Each row holds one of 12 crystals that contain rhenium. The columns give formation energy, density and mean nearest-neighbour distance. The values come from calculations with PBE+D3(BJ) in the unnamed code.

| crystal | structure | formation energy (eV/atom) | density (g/cm³) | mean nearest-neighbour distance (Å) |
|---|---|---|---|---|
| Hf3ReS8 | Pmm2 | -1.2442 | 6.732 | 2.482 |
| TiReW2S8 | Pmm2 | -0.9008 | 6.895 | 2.394 |
| ReW3S8 | Pmm2 | -0.8204 | 7.944 | 2.398 |
| ReMoS4 | C2/m | -0.7236 | 6.668 | 2.385 |
| VReS4 | P-3m1 | -0.7156 | 6.164 | 2.362 |
| ReMoS4 | P-6m2 | -0.7008 | 6.673 | 2.398 |
| Ta2Re2Te3S5 | Cm | -0.6562 | 8.726 | 2.486 |
| VReSeS3 | P3m1 | -0.6561 | 6.751 | 2.382 |
| Re2W3Se5S5 | Cm | -0.5684 | 8.725 | 2.428 |
| ReW3Se6S2 | P3m1 | -0.5357 | 9.281 | 2.491 |
| Re3MoTe3Se2S3 | Cm | -0.2901 | 8.811 | 2.494 |
| ReTe2 | Pnma | 0.0433 | 10.102 | 2.680 |

A higher density mostly goes with a higher formation energy. This is a tendency, not a strict rule. The tendency fails for Hf3ReS8 and VReS4. The density is 6.732 g/cm³ for Hf3ReS8 and 6.164 g/cm³ for VReS4. The formation energy is -1.2442 eV/atom for Hf3ReS8 and -0.7156 eV/atom for VReS4, so that of Hf3ReS8 is lower.

The tendency also fails for TiReW2S8 and ReMoS4 (P-6m2). TiReW2S8 has the higher density, with 6.895 g/cm³ compared with 6.673 g/cm³. Its formation energy of -0.9008 eV/atom is nonetheless lower than the value of -0.7008 eV/atom for ReMoS4 (P-6m2). Compare Hf3ReS8 and ReMoS4 (C2/m). Their density is almost equal: 6.732 g/cm³ and 6.668 g/cm³. Their formation energy is not: -1.2442 eV/atom and -0.7236 eV/atom. In the table, 3 crystals contain tellurium. Their mean formation energy is -0.3010 eV/atom, against -0.7628 eV/atom for the rest.